What follows are the calculated formation energy and density of states near the Fermi level of 11 crystals that contain carbon. The method was r2SCAN, and the program was GPAW 26.7.0. The mean atomic mass comes from the formula alone, not from the calculations.

| crystal | structure | mean atomic mass (u) | formation energy (eV/atom) | DOS within 0.2 eV of the Fermi level (states/eV per atom) |
|---|---|---|---|---|
| Si2GeC | Cm | 35.2 | 0.191 | 0.1 |
| Ti4W2CN | P-3m1 | 73.1 | -0.656 | 0.8 |
| GeSn4C3 | Amm2 | 72.9 | 0.767 | 0.1 |
| HfSi3Ge2C2 | Cmm2 | 54.0 | 0.169 | 0.2 |
| TaNbWC3 | P3m1 | 82.3 | -0.408 | 0.4 |
| V2SiC | R-3m | 35.5 | -0.472 | 0.9 |
| Zr2NbWC4 | C2/m | 63.4 | -0.728 | 0.3 |
| SiGe3C2 | P3m1 | 45.0 | 1.268 | 0.2 |
| Zr2NbCN2 | Imm2 | 52.6 | -1.477 | 0.3 |
| Si3Sn2C3 | Cm | 44.7 | 0.493 | 0.1 |
| Ca3Zr3In2C2 | P-4m2 | 64.8 | -0.396 | 0.3 |

The formation energy is highest for SiGe3C2 (1.268 eV/atom) and lowest for Zr2NbCN2 (-1.477 eV/atom). Look down the table, and a pattern appears. A higher density of states near the Fermi level generally goes with a lower formation energy.

V2SiC and Zr2NbCN2 go against this tendency. V2SiC has the higher density of states near the Fermi level, 0.9 states/eV per atom against 0.3 states/eV per atom. Yet its formation energy is higher, -0.472 eV/atom against -1.477 eV/atom. Split the table in two. The 4 crystals that contain germanium average 0.599 eV/atom in formation energy, and the remaining ones average -0.521 eV/atom.